# Results for crystals that contain indium: minimum direct gaps

The table gives minimum direct gaps for 19 crystals that contain indium, calculated with HSE06 in VASP 6.6.1. Relaxation of the structures was done first, with PBEsol. Mean atomic mass is not a calculated result. It follows from the formula.

```json
[
  {"crystal": "Al3InB2N6", "structure": "P1", "mean atomic mass (u)": 25.1, "minimum direct gap (eV)": 4.79},
  {"crystal": "Al5InN6", "structure": "P2/m", "mean atomic mass (u)": 27.8, "minimum direct gap (eV)": 4.96},
  {"crystal": "Al3Ga3In2N8", "structure": "Pm", "mean atomic mass (u)": 39.5, "minimum direct gap (eV)": 2.30},
  {"crystal": "ScZnInO4", "structure": "R3m", "mean atomic mass (u)": 41.3, "minimum direct gap (eV)": 3.50},
  {"crystal": "Al2InP3", "structure": "Imm2", "mean atomic mass (u)": 43.6, "minimum direct gap (eV)": 2.37},
  {"crystal": "YGa2InO6", "structure": "P-3m1", "mean atomic mass (u)": 43.9, "minimum direct gap (eV)": 3.84},
  {"crystal": "NbInO4", "structure": "P-4m2", "mean atomic mass (u)": 45.3, "minimum direct gap (eV)": 3.74},
  {"crystal": "ScInN2", "structure": "R3m", "mean atomic mass (u)": 46.9, "minimum direct gap (eV)": 2.37},
  {"crystal": "ScGa3In2N6", "structure": "P31m", "mean atomic mass (u)": 47.3, "minimum direct gap (eV)": 2.61},
  {"crystal": "Ga3InN4", "structure": "P3m1", "mean atomic mass (u)": 47.5, "minimum direct gap (eV)": 1.89},
  {"crystal": "SrLaInO4", "structure": "I4mm", "mean atomic mass (u)": 57.9, "minimum direct gap (eV)": 5.21},
  {"crystal": "AlGaIn4P6", "structure": "Cm", "mean atomic mass (u)": 61.8, "minimum direct gap (eV)": 1.91},
  {"crystal": "AlIn3As2P2", "structure": "Pm", "mean atomic mass (u)": 72.9, "minimum direct gap (eV)": 1.25},
  {"crystal": "In8AsP7", "structure": "Fmm2", "mean atomic mass (u)": 75.6, "minimum direct gap (eV)": 1.34},
  {"crystal": "Li2In2Te3S", "structure": "C2", "mean atomic mass (u)": 82.3, "minimum direct gap (eV)": 2.26},
  {"crystal": "AlIn2Sb2P", "structure": "Imm2", "mean atomic mass (u)": 88.5, "minimum direct gap (eV)": 0.88},
  {"crystal": "AlIn3SbAs3", "structure": "Pmm2", "mean atomic mass (u)": 89.7, "minimum direct gap (eV)": 0.80},
  {"crystal": "LiInTe2", "structure": "P3m1", "mean atomic mass (u)": 94.2, "minimum direct gap (eV)": 0.70},
  {"crystal": "In2Te3", "structure": "I4_1md", "mean atomic mass (u)": 122.5, "minimum direct gap (eV)": 2.03}
]
```

Broadly, as the mean atomic mass rises here, the minimum direct gap falls. Not every pair follows the tendency. SrLaInO4 has a higher mean atomic mass than Al3Ga3In2N8 (57.9 u and 39.5 u), but its minimum direct gap is larger (5.21 eV and 2.30 eV). The 4 crystals that contain oxygen have a mean minimum direct gap of 4.07 eV. The others average 2.16 eV. The smallest minimum direct gap is that of LiInTe2, 0.70 eV. The largest is that of SrLaInO4, 5.21 eV.